**Band gap and density calculated for crystals that contain oxygen**

The following table reports calculated band gap and density for 13 crystals that contain oxygen, obtained with revPBE+D3(BJ) in CP2K 2026.2.

| crystal | band gap (eV) | density (g/cm³) |
|---|---|---|
| KAlGeO4 (P6_3) | 3.93 | 3.112 |
| Li3InO2 (Cmme) | 0.00 | 3.338 |
| Ca5ZnO6 (P2/m) | 3.37 | 3.805 |
| Ca5CdO6 (P2/m) | 3.07 | 4.119 |
| Mg3ZnO4 (Pm-3m) | 2.29 | 4.393 |
| Mg5Zn2O7 (I4/mmm) | 2.48 | 4.499 |
| Ca3PbO (Pm-3m) | 0.00 | 5.096 |
| GeO2 (I4_1/amd) | 2.00 | 5.381 |
| CuSnO2 (P4mm) | 0.00 | 6.026 |
| CdO (wurtzite) | 0.00 | 6.351 |
| Ag2O (Pn-3m) | 0.00 | 7.128 |
| Hg2GeSnO5 (P3m1) | 0.00 | 8.607 |
| Hg2SnPbO5 (P3m1) | 0.00 | 9.380 |

Values of the density span the interval between 3.112 g/cm³, found for KAlGeO4, and 9.380 g/cm³, found for Hg2SnPbO5. A higher density is, for most of the crystals, accompanied by a smaller band gap.

For Mg5Zn2O7 and Li3InO2 the trend is reversed: Mg5Zn2O7 has the higher density of the two (4.499 g/cm³ against 3.338 g/cm³), while its band gap is larger (2.48 eV against 0.00 eV). A mean density of 8.004 g/cm³ is found for the 3 crystals that contain tin, and one of 4.722 g/cm³ for all others.